## Calculated minimum direct gap, ionisation energy, electron affinity and surface energy relative to the bulk and H2 of films that contain tin

Here we compare 14 films that contain tin in terms of their minimum direct gap, ionisation energy, electron affinity and surface energy relative to the bulk and H2. The values were computed with PBEsol, using VASP 6.6.1.

| crystal | crystal structure | film | minimum direct gap (eV) | ionisation energy (eV) | electron affinity (eV) | surface energy against bulk and H2 (J/m²) |
|---|---|---|---|---|---|---|
| Si7Sn(010) | Cmm2 | 9.5 Å, H-capped | 0.687 | 4.4 | 3.89 | 0.376 |
| SiGe2Sn3(11-20) | P3m1 | 6.4 Å, H-capped | 1.297 | 4.7 | 3.68 | 0.252 |
| Si4GeSn(010) | Imm2 | 8.0 Å, H-capped | 0.782 | 4.5 | 3.67 | 0.213 |
| Ge3Sn(11-20) | R3m | 6.3 Å, H-capped | 1.359 | 4.6 | 3.63 | 0.330 |
| Si2Sn(11-20) | P3m1 | 8.2 Å, H-capped | 1.114 | 4.6 | 3.50 | 0.164 |
| GeSn(11-20) | R-3m | 4.3 Å, H-capped | 1.760 | 4.9 | 3.49 | 0.295 |
| Ge5Sn(100) | I-4m2 | 4.1 Å, H-capped | 1.286 | 4.7 | 3.46 | 0.332 |
| SiGeSn(11-20) | P3m1 | 6.2 Å, H-capped | 1.373 | 4.7 | 3.40 | 0.259 |
| SiGe4Sn(010) | Imm2 | 4.1 Å, H-capped | 1.333 | 4.7 | 3.37 | 0.302 |
| Si5Sn(010) | Imm2 | 5.9 Å, H-capped | 1.042 | 4.3 | 3.30 | 0.181 |
| Si3Ge2Sn(010) | Imm2 | 4.0 Å, H-capped | 1.454 | 4.7 | 3.29 | 0.243 |
| SiSn(11-20) | wurtzite | 8.5 Å, H-capped | 1.696 | 4.8 | 3.28 | 0.314 |
| Si2Ge3Sn(11-20) | P3m1 | 4.0 Å, H-capped | 1.985 | 5.0 | 3.00 | 0.227 |
| Si3Sn(11-20) | P3m1 | 4.0 Å, H-capped | 2.900 | 5.5 | 2.82 | 0.170 |

Crystals with a larger minimum direct gap mostly show a higher ionisation energy too, even if a few do not follow this pattern. One exception is Ge3Sn(11-20): its minimum direct gap of 1.359 eV is larger than that of Ge5Sn(100) (1.286 eV), but its ionisation energy, 4.6 eV, is lower than the 4.7 eV of Ge5Sn(100). Of the crystals in the table, Si3Sn(11-20) has the largest minimum direct gap, at 2.900 eV, and Si7Sn(010) the smallest, at 0.687 eV.